The table lists the band gap, electron affinity and ionisation energy of 10 films that contain gallium, all calculated with PBE+D4 in CP2K. The crystal structures had been relaxed with PBE before these calculations.

| crystal | crystal structure | film | band gap (eV) | electron affinity (eV) | ionisation energy (eV) |
|---|---|---|---|---|---|
| Ga2O3(100) | C2/m | 18.2 Å | 1.961 | 5.16 | 7.124 |
| GaCuAsBr(11-20) | R3m | 4.1 Å | 1.724 | 3.53 | 5.252 |
| AlGa2As3(11-20) | P3m1 | 10.2 Å | 0.861 | 4.06 | 4.923 |
| GaCuAsCl(010) | Cc | 7.9 Å | 1.184 | 3.62 | 4.804 |
| AlGaPN(11-20) | R3m | 3.5 Å | 0.737 | 4.13 | 4.867 |
| Ga5As2P3(100) | I-4m2 | 7.9 Å | 1.163 | 4.03 | 5.197 |
| Ga2InAsP2(100) | Imm2 | 4.0 Å | 1.804 | 3.68 | 5.485 |
| CsRbGa2S4(100) | C2 | 10.6 Å | 2.336 | 2.52 | 4.861 |
| Al4GaP5(11-20) | R3m | 5.8 Å | 0.444 | 5.29 | 5.730 |
| AlGaO3(001) | C2/m | 5.6 Å | 1.682 | 5.54 | 7.223 |

At 5.54 eV, the electron affinity of AlGaO3(001) is the largest in the set. That of CsRbGa2S4(100), 2.52 eV, is the smallest. Crystals with a higher ionisation energy mostly have a larger electron affinity as well.

With an ionisation energy of 5.252 eV, GaCuAsBr(11-20) exceeds AlGaPN(11-20) (4.867 eV) in this respect, yet the electron affinity of GaCuAsBr(11-20), 3.53 eV, is smaller than that of AlGaPN(11-20), 4.13 eV. AlGa2As3(11-20) and CsRbGa2S4(100) have nearly the same ionisation energy (4.923 eV and 4.861 eV) but clearly different electron affinities: 4.06 eV and 2.52 eV. Of the entries, 4 contain aluminium, and their mean electron affinity is 4.75 eV, compared with 3.76 eV for the remaining crystals.